# Crystals of space group P6_222: minimum direct gap and lattice parameter c

The table holds calculated minimum direct gap and lattice parameter c. It covers 6 crystals of space group P6_222. The calculations used optB86b-vdW in VASP 6.6.1.

\begin{tabular}{lrr}
\hline
crystal & minimum direct gap (eV) & c (Å) \\
\hline
ZnS & 1.6 & 8.6940 \\
TiO2 & 3.4 & 6.3068 \\
GeO2 & 2.8 & 6.0096 \\
SnO2 & 1.9 & 6.6525 \\
SiO2 & 5.7 & 5.5746 \\
CrSi2 & 0.5 & 6.3536 \\
\hline
\end{tabular}

The minimum direct gap ranges from 0.5 eV for CrSi2 to 5.7 eV for SiO2. There is a negative tendency. Where the lattice parameter c is larger, the minimum direct gap is mostly smaller. Compare ZnS and CrSi2. The lattice parameter c of ZnS is larger: 8.6940 Å against 6.3536 Å. But its minimum direct gap is larger: 1.6 eV against 0.5 eV. Series: SiO2 5.7 eV, GeO2 2.8 eV, SnO2 1.9 eV. One element is replaced by the next one down its group. Each time the minimum direct gap drops. Compare TiO2 and CrSi2. Lattice parameter c: 6.3068 Å and 6.3536 Å. Minimum direct gap: 3.4 eV and 0.5 eV. Similar lattice parameter c, different minimum direct gap.